**The net spin moment per atom and work function of films with (10-10) faces**

Calculations with PBEsol in the unnamed code supplied the net spin moment per atom and work function of the 7 films with (10-10) faces shown in the table.

| crystal | crystal structure | film | net moment per atom (μB) | work function (eV) |
|---|---|---|---|---|
| CrAg2O2(10-10) | P-3m1 | 10.1 Å | 0.523 | 4.50 |
| Zr2MoN3(10-10) | – | 8 Å, Mo at the surface | 0.111 | 3.88 |
| Co(10-10) | hcp | 8.5 Å | 1.673 | 4.87 |
| TiCoGe(10-10) | P-62m | 21.1 Å | 0.048 | 4.05 |
| Ni(10-10) | hcp | 16.9 Å | 0.649 | 5.08 |
| Mn2P(10-10) | P-62m | 10.4 Å | 1.263 | 4.42 |
| Ti2Cr2BiSb3(10-10) | – | 14 Å, Bi at the surface | 0.623 | 4.62 |

Co(10-10) shows the largest net spin moment per atom in the table (1.673 μB), while TiCoGe(10-10) shows the smallest net spin moment per atom (0.048 μB). In most pairs of crystals, the one whose work function is larger also has the larger net spin moment per atom. One departure from the trend concerns Ti2Cr2BiSb3(10-10) and Mn2P(10-10). The work function is 4.62 eV for Ti2Cr2BiSb3(10-10) and 4.42 eV for Mn2P(10-10), while the net spin moment per atom is 0.623 μB and 1.263 μB respectively, so the net spin moment per atom of Ti2Cr2BiSb3(10-10) is smaller.